This table holds the change in volume per atom and density of states near the Fermi level that I calculated for 17 point defects in crystals that contain niobium. The calculations were done with r2SCAN in the unnamed plane-wave code.

```
crystal,crystal structure,defect,change in volume (%),DOS within 0.4 eV of the Fermi level (states/eV per atom)
NbCrW2N4,P3m1,12.5% S,5.0,0.51
Nb2C,CdI2 type,"P-doped, −1% biaxial strain in the (0001) plane, cell of 27 atoms",1.2,0.40
HfNbCN,R3m,25% Zr,0.5,0.32
Nb3S4,P6_3/m,"Te-doped, cell of 28 atoms",3.8,0.43
Ta2NbN3,P3,"Mo-doped, cell of 36 atoms",-0.3,0.15
Nb,bcc,12.5% Ba,6.6,1.18
Nb2CN,Pm,25% B,1.0,0.33
Nb4V2C3,C2/m,25% W,0.7,0.45
Ba3ZrNb2O9,P-3m1,25% Bi,5.0,0.14
Nb4Al3,P6/mmm,"Zn-doped, cell of 28 atoms",-0.4,0.73
HfTaNbC3,I4mm,"Sn-doped, cell of 30 atoms",1.2,0.27
Hf2Ti2NbN5,R3m,"Ta-doped, cell of 40 atoms",0.0,0.37
ZrTi2NbSi8,Cm,"As-doped, cell of 48 atoms",0.6,0.35
NbB2,P6/mmm,6.25% Al,4.7,0.31
Ta2Nb3N5,P-6m2,20% O,0.7,0.26
Nb2InC,P6_3/mmc,"Mo-doped, cell of 32 atoms",-0.6,0.43
HfNbW2C3,R3m,"Mo-doped, cell of 28 atoms",-0.9,0.31
```

No clear connection between the density of states near the Fermi level and the change in volume per atom shows up in these results.